Below are elastic constant C11 and Debye temperature for 18 crystals that contain cobalt. Every value comes from MACE-MPA-0 calculations done in MACE.

\begin{tabular}{lrrr}
\hline
crystal & structure & C11 (GPa) & elastic Debye temperature (K) \\
\hline
FeCo3Si4 & R3 & 418.8 & 676.1 \\
Co8Si7Ge & R3 & 414.9 & 631.1 \\
CoRh & WC type & 406.5 & 473.3 \\
Ta2NbCo9 & R3m & 401.4 & 436.4 \\
Ta2Co9Mo & R3m & 395.6 & 448.1 \\
Al5CoRu4 & P4/mmm & 343.1 & 554.3 \\
Co7Pd6Pt & P4/mmm & 325.8 & 402.2 \\
Co3Cu2Ru & P3m1 & 310.8 & 422.5 \\
Nb3Co3Si2Ge & P-6 & 292.4 & 480.6 \\
Fe2CoNi2 & I4mm & 288.8 & 409.1 \\
Fe7CoNi5Pd & P4mm & 282.1 & 425.5 \\
Co4AgPd3 & R-3m & 280.7 & 369.6 \\
MnFeCo2Ni4 & P-4m2 & 273.7 & 500.8 \\
CoCu & P-3m1 & 261.4 & 394.1 \\
CoCu5 & P-3m1 & 236.7 & 356.0 \\
Co3Pt2Si10 & C2/m & 233.0 & 368.6 \\
FeCo4CuS8 & F-43m & 220.8 & 464.0 \\
HoGa3Cd2Co & P-4m2 & 120.5 & 269.4 \\
\hline
\end{tabular}

Sorting by Debye temperature roughly sorts by elastic constant C11 as well, with a higher Debye temperature usually meaning a higher elastic constant C11. An exception is MnFeCo2Ni4 against Co7Pd6Pt. Its Debye temperature is higher (500.8 K against 402.2 K), yet its elastic constant C11 is lower (273.7 GPa against 325.8 GPa). Looking down the Debye temperature column, the values run from 269.4 K for HoGa3Cd2Co to 676.1 K for FeCo3Si4. Among the 4 crystals that contain silicon, the mean Debye temperature comes to 539.1 K, while the others have a mean of 423.2 K.